Below are 13 crystals of three elements. Their formation energy, volume per atom and density were calculated with PBE. The program was Quantum ESPRESSO 7.5.

| crystal | formation energy (eV/atom) | volume per atom (Å³) | density (g/cm³) |
|---|---|---|---|
| WMoSi4 (Pmmn) | -0.4156 | 13.63 | 7.963 |
| LiIn2Cu3 (P-6m2) | 0.0642 | 18.64 | 6.342 |
| Al4Sb3N (P-43m) | -0.1418 | 23.53 | 4.298 |
| ScInN2 (P-3m1) | -0.7948 | 12.21 | 6.384 |
| TaVO5 (I4mm) | -2.4059 | 17.23 | 4.293 |
| BaLaBi (I4/mmm) | -0.7783 | 40.40 | 6.648 |
| AlTlBi2 (P4/mmm) | 0.1920 | 29.18 | 9.236 |
| MgAl2O4 (spinel) | -2.9518 | 9.77 | 3.455 |
| Hf2AgSb3 (P-4m2) | -0.3323 | 23.08 | 9.953 |
| Zr3AlN (Cmcm) | -1.0074 | 17.55 | 5.955 |
| LaSbTe (P4/nmm) | -1.2709 | 31.53 | 6.817 |
| CrBiO3 (P4mm) | -1.4832 | 12.37 | 8.297 |
| Rb2PtSi2 (P-3m1) | -0.0389 | 41.70 | 3.362 |

The highest density in the table belongs to Hf2AgSb3, at 9.953 g/cm³. The lowest belongs to Rb2PtSi2, at 3.362 g/cm³. There is no clear link between the formation energy and the density in this set. Group the crystals by whether they contain bismuth. There are 3 that do, with a mean density of 8.060 g/cm³. The others have a mean density of 5.882 g/cm³.